**Calculated density and formation energy: crystals that contain hydrogen**

In UPET 0.3.1, we ran PET-MAD-S 1.6+D3(BJ) calculations on 10 crystals that contain hydrogen. The table holds the resulting density and formation energy. Unlike the other columns, the mean atomic mass comes straight from the formula and not from the calculations.

```
crystal            mean atomic mass (u)  density (g/cm³)  formation energy (eV/atom)
NaLi3H4 (Pm-3m)                     6.0             1.08                     −0.3790
LuAuH2F2 (R3m)                     68.7             7.88                     −1.5578
Rb3NaH4 (Pm-3m)                    35.4             2.52                     −0.2081
SiH9C3Cl (P2_1/m)                   7.8             1.20                     −0.3566
Ba2SnPbH8 (P4mm)                   50.7             5.49                     −0.1836
NaHF2 (R-3m)                       15.5             2.25                     −2.4198
BaGaGeH (P3m1)                     70.2             5.58                     −0.6378
Ca2H2BrCl (P4mm)                   32.9             3.06                     −1.7244
CsKH2F4 (I422)                     31.3             3.26                     −2.4312
InH4NF4 (I4/mcm)                   20.9             3.34                     −1.6714
```

For these crystals, knowing the mean atomic mass tells you little about the formation energy. Among the crystals in the table, 4 contain fluorine. Their mean formation energy is −2.0200 eV/atom, compared with −0.5816 eV/atom for all others.